Band gap and minimum optical phonon frequency for a set of crystals that contain selenium

The table below lists the band gap and minimum optical phonon frequency of 11 crystals that contain selenium. All values were calculated with PBE+D3(BJ) in the unnamed plane-wave code.

| crystal | band gap (eV) | min. optical phonon at Γ (cm⁻¹) |
|---|---|---|
| ZrSnSe4 (C2/m) | 0.00 | 30.4 |
| Sc2TeSe (P3m1) | 0.00 | 27.8 |
| Hf2TiSe6 (P-3m1) | 0.00 | 21.6 |
| Ti2Te3Se (P3m1) | 0.00 | 22.1 |
| SbAs3Te3Se3 (Pm) | 0.00 | 28.5 |
| ReSeS (P6_3mc) | 0.00 | 24.9 |
| In3SbTe3Se3 (Pm) | 0.00 | 40.3 |
| NbWSeS3 (P3m1) | 0.00 | 27.8 |
| HfSeS (P3m1) | 0.54 | 109.0 |
| W4SeS7 (P3m1) | 0.74 | 19.7 |
| Al4Te2SeS (P3m1) | 0.93 | 22.9 |

Of all entries, HfSeS shows the highest minimum optical phonon frequency, at 109.0 cm⁻¹, while W4SeS7 shows the lowest minimum optical phonon frequency, at 19.7 cm⁻¹. Knowing the band gap of a crystal in this set tells one little about its minimum optical phonon frequency.

Calculations of this kind do not show whether all of these crystals can be made, and some of them exist only on paper.